## Mean nearest-neighbour distance and density of crystals that contain tungsten

We calculated the mean nearest-neighbour distance and density of 13 crystals that contain tungsten. The method was optB88-vdW, and the program was SIESTA 5.4.2. Note one point about the mean atomic mass. It is taken from the formula, not calculated.

```
crystal    structure  mean nearest-neighbour distance (Å)  mean atomic mass (u)  density (g/cm³)
Ta3W5           Pmmm                               2.7807                   183            18.05
ReWTe4         P-6m2                               2.7564                   147             8.99
WMo        CsCl type                               2.7518                   140            14.48
W3Te2Se4        P3m1                               2.6371                   125             8.90
WSe2        P6_3/mmc                               2.5739                   114             8.88
ReWTe2S2        P3m1                               2.5431                   115             8.68
WSnSe2S2        P2/m                               2.5298                    87             6.31
TiWSi4          F222                               2.5255                    57             6.69
WSeO           P-6m2                               2.3360                    93             9.70
WMo3N4         P-3m1                               2.1779                    66            10.69
Ta2NbW3C5         P1                               2.1523                    97            13.72
TaNb2W3C5         Cm                               2.1378                    89            12.49
HfTa2WO8         P-1                               2.0331                    71             9.80
```

Of all crystals here, Ta3W5 has the largest mean nearest-neighbour distance. Its value is 2.7807 Å. The smallest mean nearest-neighbour distance belongs to HfTa2WO8, with 2.0331 Å. As a rule, the mean nearest-neighbour distance is larger where the mean atomic mass is higher. The rule does not always hold. Compare TaNb2W3C5 and TiWSi4: mean atomic mass 89 u and 57 u, mean nearest-neighbour distance 2.1378 Å and 2.5255 Å. Here the crystal with the higher mean atomic mass has the smaller mean nearest-neighbour distance, against the trend.

Some of these crystals exist only on paper. Calculations like these do not show which ones can be made.